# Density of states near the Fermi level and Fermi velocity for crystals that contain zirconium

This table gives the density of states near the Fermi level and Fermi velocity of 7 crystals that contain zirconium. The values come from SCAN calculations run in GPAW 26.7.0. The crystal structures had been relaxed with r2SCAN before these calculations. The column with the mean atomic mass comes from the formula alone.

| crystal | structure | DOS within 0.2 eV of the Fermi level (states/eV per atom) | mean Fermi velocity (×10⁵ m/s) | mean atomic mass (u) |
|---|---|---|---|---|
| ZrC2 | P6/mmm | 0.29 | 8.65 | 38.4 |
| ZrNbNi2 | Pm | 0.95 | 2.09 | 75.4 |
| ZrTiC | R3m | 0.57 | 3.26 | 50.4 |
| ZrPbPI | R3m | 0.62 | 2.51 | 114.1 |
| ZrTiSi | R3m | 0.45 | 2.53 | 55.7 |
| ZrTiGe | R3m | 0.49 | 2.35 | 70.6 |
| ZrWC2 | Pmm2 | 0.69 | 3.06 | 74.8 |

- The density of states near the Fermi level ranges from 0.29 states/eV per atom for ZrC2 to 0.95 states/eV per atom for ZrNbNi2.
- The density of states near the Fermi level and the mean atomic mass tend to rise together. Where the density of states near the Fermi level is higher, the mean atomic mass is mostly higher too.
- ZrNbNi2 and ZrPbPI form an exception. The density of states near the Fermi level of ZrNbNi2 is 0.95 states/eV per atom, against 0.62 states/eV per atom for ZrPbPI. The mean atomic mass of ZrNbNi2 is 75.4 u, which is lower than the 114.1 u of ZrPbPI.